## Crystals that contain oxygen: refractive index and minimum direct gap

Using the unnamed code and LDA, the refractive index and minimum direct gap were calculated for 11 crystals that contain oxygen, as listed in the table below. The crystal structures were relaxed with PBEsol before these calculations. Unlike the other columns, the mean atomic mass is not computed but simply read off from the formula.

```
crystal    structure  long-wavelength refractive index  minimum direct gap (eV)  mean atomic mass (u)
SiO2        P4_12_12                               1.5                     5.36                  20.0
CaZnC2O6         R-3                               1.8                     4.90                  22.5
ZnCdC2O6         R-3                               1.9                     4.01                  29.8
SiO2            Pbcn                               1.9                     5.62                  20.0
Sr3V2O8         R-3m                               2.0                     3.74                  37.9
MgZnO2          R-3m                               2.0                     2.25                  30.4
GeO2            Pbcn                               2.1                     1.86                  34.9
Ba3BPO3     P6_3/mmc                               2.3                     1.58                  62.7
Li2TaNbO6         R3                               2.3                     3.51                  38.4
SrTiO3          Amm2                               2.5                     2.22                  36.7
TiO2            Pbcn                               2.7                     2.65                  26.6
```

Looking at the refractive index, SiO2 (P4_12_12) is at the low end of the table with 1.5 and TiO2 at the high end with 2.7. The refractive index mostly falls as the minimum direct gap rises. TiO2 does not fit this tendency. Its minimum direct gap is larger than that of GeO2 (2.65 eV against 1.86 eV), yet its refractive index is higher (2.7 against 2.1).